## Crystals that contain aluminium: calculated density of states near the Fermi level and Fermi velocity

This table collects PBEsol+SOC results for the density of states near the Fermi level and Fermi velocity of 9 crystals that contain aluminium. I performed the calculations with Elk 10.4.9. All structures were relaxed with PBEsol prior to the calculations reported here. I list the mean atomic mass for reference. It follows from the chemical formula rather than from the calculations.

```
crystal            mean atomic mass (u)  DOS within 0.2 eV of the Fermi level (states/eV per atom)  mean Fermi velocity (×10⁵ m/s)
ZrAlCd2 (Heusler)                  85.8                                                        0.9                             3.8
ZrAlGa2 (Heusler)                  64.4                                                        0.9                             4.6
ScAlCdAu (F-43m)                   95.3                                                        0.3                             7.0
ZrAlCu2 (Heusler)                  61.3                                                        0.3                             7.2
ScAlCdPt (F-43m)                   94.9                                                        0.5                             4.8
ScAl (CsCl type)                   36.0                                                        0.4                             4.5
AlGaNi2 (Heusler)                  53.5                                                        0.4                             7.2
AlNi2Ag (Heusler)                  63.1                                                        0.6                             5.1
TiAlNi2 (Heusler)                  48.1                                                        0.9                             2.9
```

I observe a tendency for the Fermi velocity to decrease as the density of states near the Fermi level increases, with some exceptions. An exception: AlNi2Ag has a higher density of states near the Fermi level than ScAl (0.6 states/eV per atom against 0.4 states/eV per atom), yet its Fermi velocity of 5.1 ×10⁵ m/s is higher than the 4.5 ×10⁵ m/s of ScAl.